# Crystals of space group C2/m: calculated bulk modulus, Young's modulus and volume per atom

The bulk modulus, Young's modulus and volume per atom in this table belong to 19 crystals of space group C2/m and result from calculations with PET-MAD-S 1.6+D3(BJ) in UPET. The formula alone fixes the mean atomic mass, so this column does not come from the calculations.

```
crystal,bulk modulus (GPa),mean atomic mass (u),Young's modulus (GPa),volume per atom (Å³)
Sc4GaN5,207.68,31.96,360,10.8
Y2Sc5N7,178.50,35.76,353,12.1
YSc2InN4,178.87,43.71,301,12.4
Y2Sc2InN5,167.33,45.26,289,12.8
Y6AlGaN8,170.47,46.39,226,13.0
BaSrCa4F12,79.88,34.07,88,14.8
Cs2NbW2SbO12,120.68,57.79,206,15.3
Zn2Cd2SiGeS8,83.57,50.91,72,19.5
NaIn2AgS4,62.95,61.09,58,20.3
GeSeS,41.11,61.22,52,21.2
TiSn4S10,38.23,56.22,56,22.3
ZrHfSn2S8,45.16,63.63,69,23.1
GeSnSe2S2,38.37,68.90,52,23.2
Hf3Se2S4,30.15,91.29,49,23.4
Hf4TiSe10,36.56,103.44,62,24.5
CaMgCl4,22.15,34.36,32,24.7
Ga2Se5,22.63,76.33,38,24.8
Sb4Te5Se,29.51,120.40,44,31.9
BiBr3,12.02,112.17,17,35.2
```

Sort the table by Young's modulus, and the bulk modulus mostly increases along with it. The tendency breaks for Hf4TiSe10 and GeSeS. With 62 GPa against 52 GPa, the Young's modulus of Hf4TiSe10 is higher, yet its bulk modulus (36.56 GPa) is lower than that of GeSeS (41.11 GPa). Of all entries, Sc4GaN5 shows the highest Young's modulus (360 GPa) and BiBr3 the lowest (17 GPa). The mean Young's modulus is 326 GPa for the 4 crystals that contain scandium and 75 GPa for the rest.